# Band gap and density of crystals that contain scandium

The table lists the band gap and density of 16 crystals that contain scandium, calculated with PBEsol in VASP 6.6.1.

| crystal | structure | band gap (eV) | density (g/cm³) |
|---|---|---|---|
| Sc2AlGa3PN5 | P3 | 2.3 | 4.5 |
| Sc3GaN4 | Cm | 1.2 | 4.2 |
| Sc2AlInSe6 | R3 | 0.7 | 5.0 |
| ScCdCuO3 | P3m1 | 0.0 | 6.4 |
| ScAgO2 | R-3m | 2.2 | 5.7 |
| ScTaInC | P-6m2 | 0.0 | 9.0 |
| ScGa2N3 | Immm | 1.6 | 6.2 |
| Sc2Al2As3N | I4/mmm | 0.0 | 4.6 |
| Sc3BN4 | Pm | 0.7 | 3.5 |
| BaSc2HfO6 | R32 | 2.8 | 6.4 |
| Y4ScInN6 | P-6m2 | 0.9 | 5.2 |
| Sc3Ga2InN6 | C2 | 1.6 | 6.0 |
| Sc2AlGa4InO12 | P1 | 2.6 | 5.1 |
| ScV2Ni2N5 | Cmmm | 0.0 | 4.1 |
| Y2ScAl2InN6 | C2/m | 0.9 | 5.7 |
| La2ScInO6 | R3 | 4.1 | 6.5 |

The highest density belongs to ScTaInC (9.0 g/cm³), the lowest to Sc3BN4 (3.5 g/cm³). In this table, band gap and density show no clear relation. Averaged over the 9 crystals that contain nitrogen, the density is 4.9 g/cm³, against 6.3 g/cm³ for the remainder.

Whether every crystal here can be made is not shown by such calculations, and some exist only on paper.